For 8 crystals of four elements, the following table gives the net spin moment per atom and band gap as calculated with HISS in the unnamed code. The crystal structures had been relaxed beforehand with HSE06.

```
crystal,net moment per atom (μB),band gap (eV)
BaY2NiO5 (Immm),0.2,3.7
MgMnW2O8 (P2),0.4,4.0
La2MnCdO6 (R-3),0.3,4.0
Ba2GaFe3O8 (P3),1.1,4.0
MgMnW2O8 (P-1),0.4,4.1
La2MgMnO6 (R-3),0.3,4.6
Ba2CuP2O8 (C2/m),0.1,4.7
Ba2Al3FeO8 (P3),0.4,5.8
```

The net spin moment per atom ranges from 0.1 μB for Ba2CuP2O8 up to 1.1 μB for Ba2GaFe3O8. Sorting by net spin moment per atom leaves the band gap scattered without a clear pattern.